**Oxygen vacancies in crystals that contain oxygen: defect formation energy and maximum gap near the Fermi level**

The table below lists the defect formation energy and maximum gap near the Fermi level of 9 oxygen vacancies in crystals that contain oxygen. All values were calculated with PBE using Quantum ESPRESSO.

| crystal | crystal structure | defect | defect formation energy (eV) | max. gap near the Fermi level (eV) |
|---|---|---|---|---|
| MgZnO2 | R-3m | O vacancy (next to 6 Zn), cell of 31 atoms | 4.0 | 1.412 |
| ZrHf2TiO8 | Pmm2 | O vacancy (site 8 of 8), cell of 23 atoms | 6.3 | 2.376 |
| MgO | rock salt | O vacancy, cell of 53 atoms | 1.2 | 2.415 |
| MgZnH4O4 | – | O vacancy (3-fold site), sheet, cell of 19 atoms | 3.7 | 2.587 |
| ZrHfGe2O8 | I-4 | O vacancy (site 2 of 2), cell of 23 atoms | 3.8 | 2.634 |
| Ta2O5 | C2/m | O vacancy (site 3 of 3), cell of 27 atoms | 5.4 | 2.645 |
| Y2O3 | P-3m1 | O vacancy (4-fold site), +1% biaxial strain in the (0001) plane, cell of 29 atoms | 6.4 | 2.717 |
| Si3SnO8 | Cmmm | O vacancy (next to 1 O, 2 Si and 1 Sn), cell of 23 atoms | 3.5 | 2.875 |
| Al2O3 | R3m | O vacancy (site 2 of 3), cell of 34 atoms | 1.5 | 3.071 |

No clear connection between the maximum gap near the Fermi level and the defect formation energy can be seen among the crystals listed. All defects here carry no charge. Their energies are given for atoms exchanged with the pure elements.